### Net spin moment per atom outside the frozen 4f shells, volume per atom and formation energy of crystals that contain manganese

We report net spin moment per atom outside the frozen 4f shells, volume per atom and formation energy of 7 crystals that contain manganese, all computed with PBE using VASP 6.6.1.

```
crystal       structure  net moment per atom, without frozen 4f (μB)  volume per atom (Å³)  formation energy (eV/atom)
Tm2Mn4NiB4         C2/m                                        0.686                 12.32                       -0.32
Tm5Mn6Co13C6     P6/mmm                                        0.631                 11.82                       -0.14
Er2Mn6P3       I4_1/amd                                        0.419                 14.44                       -0.57
Tb3MnNiB6        P6_3/m                                        0.103                 14.21                       -0.27
TbMnPt           Pmc2_1                                        0.000                 20.06                       -0.66
Tm2MnGe3           C2/m                                        0.000                 20.02                       -0.55
TmMnSi3            Cmmm                                        0.000                 16.71                       -0.42
```

Where the net spin moment per atom outside the frozen 4f shells is larger, the volume per atom is usually smaller. Tm2Mn4NiB4 and Tm5Mn6Co13C6 run against this trend. The net spin moment per atom outside the frozen 4f shells of Tm2Mn4NiB4 is larger (0.686 μB against 0.631 μB), but its volume per atom is larger (12.32 Å³ against 11.82 Å³).